# Calculated density and volume per atom of crystals that contain sodium

Calculations with PET-OMat-S+D3(BJ), carried out in UPET, give the density and volume per atom of the 21 crystals that contain sodium listed below. No calculation is needed for the mean atomic mass, which is given by the formula.

| crystal | structure | mean atomic mass (u) | density (g/cm³) | volume per atom (Å³) |
|---|---|---|---|---|
| NaNO2 | Imm2 | 17.2 | 2.17 | 13.177 |
| NaLiMg2F6 | Amm2 | 19.3 | 3.02 | 10.570 |
| Na2O | antifluorite | 20.7 | 2.49 | 13.778 |
| NaMgF3 | Pnma | 20.9 | 3.04 | 11.385 |
| Na2ZnSi2O6 | Fdd2 | 24.0 | 3.09 | 12.872 |
| NaGaSi2O6 | C2/c | 24.5 | 3.83 | 10.618 |
| Na3PS4 | P-42_1c | 28.5 | 2.34 | 20.204 |
| NaCl | NiAs type | 29.2 | 2.19 | 22.180 |
| Na2Zn2O3 | P4_32_12 | 32.1 | 4.14 | 12.864 |
| RbNa5S6 | Amm2 | 32.7 | 2.30 | 23.595 |
| Na4SeS5 | Cm | 33.1 | 2.67 | 20.629 |
| Na3AsS4 | P-42_1c | 34.0 | 2.70 | 20.902 |
| KNaH2Se2 | Pm | 37.0 | 2.84 | 21.627 |
| Na3Cu5O4 | Cm | 37.6 | 4.60 | 13.549 |
| NaMgAs | P4/nmm | 40.7 | 3.07 | 22.019 |
| NaNbS3 | R3m | 42.4 | 3.09 | 22.790 |
| K2NaNb3S9 | P3m1 | 44.6 | 3.19 | 23.213 |
| Cs2NaScCl6 | Fm-3m | 54.6 | 3.15 | 28.830 |
| Na2Se3 | Cmc2_1 | 56.6 | 4.02 | 23.373 |
| Na2La2AsCl5 | I4/mmm | 57.6 | 3.09 | 30.991 |
| NaScTe2 | I4/mcm | 80.8 | 4.62 | 29.064 |

The volume per atom spans from 10.570 Å³ for NaLiMg2F6 up to 30.991 Å³ for Na2La2AsCl5. On the whole, a higher mean atomic mass goes with a larger volume per atom in this table.

Compared with NaCl, Na3Cu5O4 has the higher mean atomic mass (37.6 u against 29.2 u). Even so, its volume per atom is smaller: 13.549 Å³ against 22.180 Å³. Na2Zn2O3 and RbNa5S6 have nearly the same mean atomic mass, 32.1 u and 32.7 u, but clearly different volume per atom, 12.864 Å³ and 23.595 Å³.